# Calculated net spin moment per atom and degree of spin polarisation near the Fermi level of crystals that contain indium

Each row gives net spin moment per atom and degree of spin polarisation near the Fermi level for one of 12 crystals that contain indium. The values come from PBEsol calculations in VASP. Some of these crystals exist only on paper. Calculations like these cannot show whether all of them can be made.

```
crystal	net moment per atom (μB)	degree of spin polarisation (%)
La2InRuO6 (I4/m)	0.10	97.8
InFe2Rh3 (P-3m1)	1.40	79.8
PrInPt4 (F-43m)	0.33	71.6
InCoO3 (cubic perovskite)	0.29	71.5
InCuSn2O6 (Amm2)	0.02	70.9
LuInCo2 (Pmma)	0.54	55.7
YInFe2O6 (R32)	0.55	55.5
TiAlInP3 (P3m1)	0.15	45.8
CrIn2F4 (I4/mmm)	0.53	41.0
LaIn2Fe (Cmmm)	0.51	35.9
MnInNiRh (Pmmm)	1.14	6.4
MnInH3 (R3m)	0.20	2.9
```

No clear link between the net spin moment per atom and the degree of spin polarisation near the Fermi level is seen here. Mean degree of spin polarisation near the Fermi level: 73.9 % for the 4 crystals that contain oxygen, 42.4 % for the rest. The degree of spin polarisation near the Fermi level ranges from 2.9 % for MnInH3 to 97.8 % for La2InRuO6.